Calculated maximum atomic spin moment and gap between filled and empty levels of point defects in crystals that contain lithium

I calculated the maximum atomic spin moment and gap between filled and empty levels of 6 point defects in crystals that contain lithium with RPBE, using SIESTA, and the values are collected below. The crystal structures had been relaxed with PBEsol before these calculations.

| crystal | crystal structure | defect | max. spin moment of an atom (μB) | gap between filled and empty levels (eV) |
|---|---|---|---|---|
| Li2AlGaO4 | C222_1 | 12.5% Ti | 0.67 | 0.000 |
| Li2TaNbO6 | R3 | Sn-doped, cell of 40 atoms | 0.18 | 0.000 |
| Li5TiP3 | C2/c | V-doped, cell of 36 atoms | 0.64 | 0.045 |
| NaLiNb2O6 | R3 | Cl-doped, cell of 40 atoms | 0.39 | 0.506 |
| Na2LiN3O6 | Imm2 | N vacancy (2-fold site), cell of 23 atoms | 0.51 | 0.468 |
| KLi4NbO5 | P-1 | W-doped, cell of 44 atoms | 0.68 | 0.161 |

W-doped KLi4NbO5 has the largest maximum atomic spin moment in the table (0.68 μB), and Sn-doped Li2TaNbO6 has the smallest maximum atomic spin moment (0.18 μB). In this table I see no clear relation between the maximum atomic spin moment and the gap between filled and empty levels. Taking the 3 crystals that contain niobium separately, I get a mean maximum atomic spin moment of 0.42 μB. The other crystals average 0.61 μB.